For 12 crystals that contain selenium, we report the density and band gap as obtained from calculations with r2SCAN+rVV10, run in VASP 6.6.1.

<table>
<tr><th>crystal</th><th>density (g/cm³)</th><th>band gap (eV)</th></tr>
<tr><td>Bi2SeO2 (I4/mmm)</td><td>9.574</td><td>0.83</td></tr>
<tr><td>WMo3Se2S6 (Imm2)</td><td>6.060</td><td>0.81</td></tr>
<tr><td>CdHg4Se5 (I-4m2)</td><td>7.471</td><td>0.00</td></tr>
<tr><td>Ge2Bi2Te4Se (Cm)</td><td>6.700</td><td>0.55</td></tr>
<tr><td>TiSe5 (Cmcm)</td><td>5.028</td><td>0.00</td></tr>
<tr><td>TiMoSe4 (P-3m1)</td><td>6.017</td><td>0.00</td></tr>
<tr><td>Ge4Se3S (Cm)</td><td>5.064</td><td>1.09</td></tr>
<tr><td>Ti2MoSn2Se10 (C2)</td><td>5.694</td><td>0.00</td></tr>
<tr><td>Zr2Se3S (Cm)</td><td>4.989</td><td>0.73</td></tr>
<tr><td>ReMo3Te4Se4 (Pm)</td><td>7.812</td><td>0.00</td></tr>
<tr><td>GeBi2Se4 (I-4m2)</td><td>7.019</td><td>0.00</td></tr>
<tr><td>HfSnSe (P4/nmm)</td><td>9.705</td><td>0.00</td></tr>
</table>

The density is highest for HfSnSe, with 9.705 g/cm³, and lowest for Zr2Se3S, with 4.989 g/cm³. No clear trend connects the band gap with the density here. For the 3 crystals that contain sulfur, the mean density comes to 5.371 g/cm³, against 7.224 g/cm³ for the other entries.